### Films with (11-20) faces and their ionisation energy and minimum direct gap

This table covers ionisation energy and minimum direct gap for 13 films with (11-20) faces. The numbers come from calculations. They were run in VASP with HSE06+D3(BJ). The geometries were not relaxed in this step. They had been relaxed with r2SCAN before.

```
crystal            crystal structure    film  ionisation energy (eV)  minimum direct gap (eV)
ZnSe(11-20)                 wurtzite   8.1 Å                     6.5                    3.229
InGaZnO4(11-20)                  R3m   8.3 Å                     7.1                    3.140
Al2GaIn2P5(11-20)                R3m   4.0 Å                     6.2                    2.948
ZnHgTeS(11-20)                  P3m1   4.3 Å                     6.3                    2.931
In3P2N(11-20)                   P3m1   3.9 Å                     6.0                    2.583
In2SbP(11-20)                   P3m1   4.4 Å                     5.7                    2.285
Ga2InSbAs2(11-20)               P3m1   4.3 Å                     5.5                    2.206
ZnHgTeSe(11-20)                 P3m1   6.5 Å                     6.0                    2.142
ZnCdO2(11-20)                   P3m1  10.1 Å                     6.6                    2.019
CdHgSeS(11-20)                   R3m   8.6 Å                     6.2                    1.886
Ga3In2As4P(11-20)                R3m   8.2 Å                     5.4                    1.869
Cd2PCl(11-20)                    R3m  10.8 Å                     5.3                    1.648
BaAgAs(11-20)               P6_3/mmc  11.4 Å                     3.8                    0.621
```

There is a trend here. Where the ionisation energy is higher, the minimum direct gap is mostly larger as well. An exception is ZnCdO2(11-20) compared with In3P2N(11-20). Its ionisation energy is higher: 6.6 eV versus 6.0 eV. Its minimum direct gap is smaller: 2.019 eV versus 2.583 eV. ZnHgTeS(11-20) and CdHgSeS(11-20) are close in ionisation energy, with 6.3 eV and 6.2 eV. They differ clearly in minimum direct gap. The values are 2.931 eV and 1.886 eV.